Computed bulk modulus and Poisson's ratio for crystals that contain scandium

This table gives calculated bulk modulus and Poisson's ratio for 9 crystals that contain scandium. The calculations used PET-OMat-S and were run in UPET.

| crystal | bulk modulus (GPa) | Poisson's ratio |
|---|---|---|
| Sc2Al3Ni (P-3m1) | 85.89 | 0.3414 |
| ScHfCo2 (Pm-3m) | 124.92 | 0.2929 |
| ScBO3 (R-3c) | 157.64 | 0.2880 |
| ScCd (CsCl type) | 65.46 | 0.2870 |
| ScAl (CsCl type) | 76.61 | 0.2813 |
| ScGa5N6 (Cm) | 158.61 | 0.2689 |
| ScInN2 (C2/m) | 176.58 | 0.2547 |
| Sc2Al2InN5 (R3m) | 200.77 | 0.2476 |
| Sc2Al3InN6 (Cm) | 187.63 | 0.2381 |

Values of the Poisson's ratio extend from 0.3414 in the case of Sc2Al3Ni to 0.2381 in the case of Sc2Al3InN6. A higher bulk modulus tends to go with a lower Poisson's ratio, although the relation is not strict. Against this tendency, the Poisson's ratio of Sc2Al3Ni is higher than that of ScCd, 0.3414 as opposed to 0.2870, even though Sc2Al3Ni has the higher bulk modulus of the two (85.89 GPa as opposed to 65.46 GPa). In the case of ScHfCo2 and ScAl, too, the expected relation does not hold. The bulk modulus of ScHfCo2 is higher (124.92 GPa versus 76.61 GPa for ScAl), but the Poisson's ratio of ScHfCo2 is higher (0.2929 versus 0.2813). The 3 crystals that contain indium have a mean Poisson's ratio of 0.2468, compared with 0.2933 for the rest.